The densities of states near the Fermi level of crystals with the cubic Laves structure

Using FLEUR and the PBEsol method, we computed the densities of states near the Fermi level for 8 crystals with the cubic Laves structure, and the table gathers them in one place. Before these calculations, each structure was relaxed with another method, PBE. The mean atomic mass in the table is not a result of the calculations. It follows directly from the chemical formula.

```
crystal	mean atomic mass (u)	DOS within 0.2 eV of the Fermi level (states/eV per atom)
Hg2Bi	203	0.52
Ru2W	129	1.31
TaRu2	128	1.22
HfZn2	103	1.14
NbRu2	98	1.24
ZrZn2	74	1.27
ZrV2	64	2.07
ScAl2	33	0.62
```

There is no evident pattern connecting the density of states near the Fermi level with the mean atomic mass among these crystals. No crystal here exceeds ZrV2 in density of states near the Fermi level, which reaches 2.07 states/eV per atom, and none falls below Hg2Bi, at 0.52 states/eV per atom.